This data set holds 9 crystals that contain tin with their effective electron mass and effective hole mass, all calculated with LDA using GPAW 26.7.0.

```
crystal                electron mass (mₑ)  hole mass (mₑ)
Si7SnC8 (P3m1)                      0.410            0.63
KSnP (P6_3mc)                       0.311            0.36
SnSiO4 (I4_1md)                     0.301            1.33
HfSnO4 (Cmmm)                       0.359            1.62
MgSn2Br6 (P-31m)                    0.337            0.46
SnC (zinc blende)                   0.100            0.21
HfNiSn (half-Heusler)               0.496            0.56
Cs4GeSnPb2I12 (Pm)                  0.493            1.05
SiGe2SnO8 (C2/m)                    0.282            1.33
```

The effective hole mass was largest for HfSnO4 and smallest for SnC, with values of 1.62 mₑ and 0.21 mₑ. In this set, the effective hole mass did not follow the effective electron mass in any clear way. Averaged over the 3 crystals that contain oxygen, the effective hole mass was 1.43 mₑ. For the remaining crystals the mean was 0.55 mₑ.